The following entries cover 10 crystals that contain tungsten. Their net spin moment per atom, degree of spin polarisation near the Fermi level and density of states near the Fermi level are calculated values, obtained with WC in FLEUR. All structures used here had first been relaxed with PBE.

```
crystal    structure  net moment per atom (μB)  degree of spin polarisation (%)  DOS within 0.2 eV of the Fermi level (states/eV per atom)
Fe5W3          Im-3m                     1.079                            32.39                                                      1.070
FeNiPtW         P4mm                     0.822                            36.36                                                      0.820
MnFeW2        P4/mmm                     0.568                            45.38                                                      1.133
Co6RuW         P-6m2                     0.447                            14.49                                                      1.114
GaCoW2       Heusler                     0.291                            47.92                                                      0.934
Ta4Co2WMo     P4/mmm                     0.252                            45.89                                                      0.639
Mn2AlW       Heusler                     0.229                            67.22                                                      0.787
AlFe2W       Heusler                     0.222                            88.87                                                      0.804
CoW2Si         F-43m                     0.220                            53.78                                                      0.544
TiW3CN3         P3m1                     0.045                             9.08                                                      0.492
```

No crystal in the table exceeds the net spin moment per atom of Fe5W3, which is 1.079 μB, and none falls below that of TiW3CN3, which is 0.045 μB. A larger net spin moment per atom generally goes with a higher density of states near the Fermi level in this table, with some exceptions. One exception is Fe5W3: its net spin moment per atom of 1.079 μB is larger than the 0.568 μB of MnFeW2, but its density of states near the Fermi level, 1.070 states/eV per atom, is lower than that of MnFeW2, 1.133 states/eV per atom. FeNiPtW and Co6RuW also depart from the tendency: FeNiPtW has the larger net spin moment per atom (0.822 μB against 0.447 μB), yet its density of states near the Fermi level of 0.820 states/eV per atom is lower than the 1.114 states/eV per atom of Co6RuW. Averaged over the 4 crystals that contain iron, the net spin moment per atom is 0.673 μB. The remaining crystals average 0.247 μB. Although the net spin moment per atom of AlFe2W (0.222 μB) is close to that of CoW2Si (0.220 μB), the density of states near the Fermi level is 0.804 states/eV per atom for the one and 0.544 states/eV per atom for the other.